**Table of density and elastic constant C12 for crystals of three elements**

For 12 crystals of three elements, the table gives the density and elastic constant C12, all calculated in UPET at the PET-MAD-S 1.6 level.

| crystal | density (g/cm³) | C12 (GPa) |
|---|---|---|
| Al7CCl12 (R-3) | 2.437 | 44.2 |
| AlBP2 (P-4m2) | 2.625 | 22.0 |
| Mg6Se5S (P3m1) | 3.079 | 38.1 |
| Y3ScP4 (Pm-3m) | 4.101 | 22.4 |
| Al2TeC (R3m) | 4.179 | 35.3 |
| Cs3RbF4 (Im-3m) | 5.041 | 6.3 |
| In4Se3S3 (R32) | 5.489 | 66.0 |
| AlMoN (P4/nmm) | 6.135 | 152.1 |
| Li2CuBi (Heusler) | 7.094 | 47.6 |
| TaSbC2 (P3m1) | 7.962 | 134.3 |
| Lu2ScCd9 (P-3m1) | 8.753 | 45.1 |
| In4AuIr (R-3m) | 10.419 | 71.3 |

On the whole, a higher elastic constant C12 goes along with a higher density in this table. Al7CCl12 and Cs3RbF4 go against the trend. With 44.2 GPa against 6.3 GPa, Al7CCl12 has the higher elastic constant C12, yet its density of 2.437 g/cm³ is lower than the 5.041 g/cm³ of Cs3RbF4. Among these, AlMoN has the highest elastic constant C12 (152.1 GPa) and Cs3RbF4 has the lowest elastic constant C12 (6.3 GPa).